The table lists elastic constant C12, elastic constant C33 and mean nearest-neighbour distance for 6 crystals of space group P-4m2. All values are calculated with MACE-MPA-0 in MACE.

```
crystal      C12 (GPa)  C33 (GPa)  mean nearest-neighbour distance (Å)
NbFeCo3Cu3      159.22      228.7                                2.545
WSiC2           115.04      323.6                                1.925
ZrHfGe2O8        99.84      244.7                                1.951
Zr2Mn3Fe3N2      91.77      242.4                                2.098
Zr2AlBiTe2       69.93      139.4                                2.956
MgZnS2           29.61       84.3                                2.396
```

Mostly, a crystal with a higher elastic constant C33 has a smaller mean nearest-neighbour distance. NbFeCo3Cu3 and MgZnS2 go against this. NbFeCo3Cu3 has the higher elastic constant C33 (228.7 GPa against 84.3 GPa) but a larger mean nearest-neighbour distance (2.545 Å against 2.396 Å). Mean nearest-neighbour distance is largest for Zr2AlBiTe2 (2.956 Å) and smallest for WSiC2 (1.925 Å).